The work function and density of states near the Fermi level shown here for 10 films that contain zirconium come from PBEsol calculations run in VASP.

\begin{tabular}{lrrrr}
\hline
crystal & crystal structure & film & work function (eV) & DOS within 0.2 eV of the Fermi level (states/eV per atom) \\
\hline
ZrHfC2(010) & Pmmn & 7.0 Å & 4.0 & 0.17 \\
Zr2HfCN2(10-10) & P-3m1 & 11.2 Å & 3.6 & 0.33 \\
Zr3Hf2N5(100) & C2/m & 4.6 Å & 4.0 & 0.33 \\
Zr2TiN3(001) & Immm & 9.4 Å & 2.8 & 0.45 \\
ZrTaC2(010) & C2/m & 6.4 Å & 3.8 & 0.54 \\
ZrHf3Ti2N6(100) & C2/m & 4.7 Å & 3.4 & 0.58 \\
ZrAlC2(110) & P4/mmm & 6.8 Å & 4.3 & 0.58 \\
Zr2ZnNiGe2(010) & Immm & 3.8 Å & 4.0 & 0.92 \\
Zr2Ta3(0001) & R-3m & 14.6 Å & 3.1 & 1.52 \\
Zr9Al2Cd(111) & – & 8 Å, Al at the surface & 4.0 & 1.74 \\
\hline
\end{tabular}

The largest work function in the table belongs to ZrAlC2(110) (4.3 eV), the smallest to Zr2TiN3(001) (2.8 eV). Density of states near the Fermi level shows no clear dependence on work function here. The 4 crystals that contain nitrogen have a mean work function of 3.5 eV, the others one of 3.9 eV.